**Computed maximum atomic spin moment and mean nearest-neighbour distance of crystals that contain manganese**

This table gives computed maximum atomic spin moment and mean nearest-neighbour distance for 6 crystals that contain manganese. The calculations used revTPSS as implemented in VASP 6.6.1. We list the mean atomic mass for reference. It derives from the formula, not from the calculations.

```
crystal                mean atomic mass (u)  max. spin moment of an atom (μB)  mean nearest-neighbour distance (Å)
MnFe7B4 (Cmm2)                           41                               2.0                               2.1272
MnCoS (half-Heusler)                     49                               3.4                               2.3282
MnFe2Ni9 (P-3m1)                         58                               3.3                               2.4615
MnCoTe (half-Heusler)                    80                               3.6                               2.5005
MnPt (CsCl type)                        125                               3.9                               2.6717
MnZnTeSe (P3m1)                          82                               4.2                               2.7214
```

Crystals with a larger mean nearest-neighbour distance tend to have a larger maximum atomic spin moment. The trend is not strict. MnFe2Ni9 and MnCoS form an exception. MnFe2Ni9 leads in mean nearest-neighbour distance, with 2.4615 Å against 2.3282 Å. Its maximum atomic spin moment is smaller nonetheless, with 3.3 μB against 3.4 μB. Among these crystals, the maximum atomic spin moment is largest for MnZnTeSe (4.2 μB). It is smallest for MnFe7B4 (2.0 μB).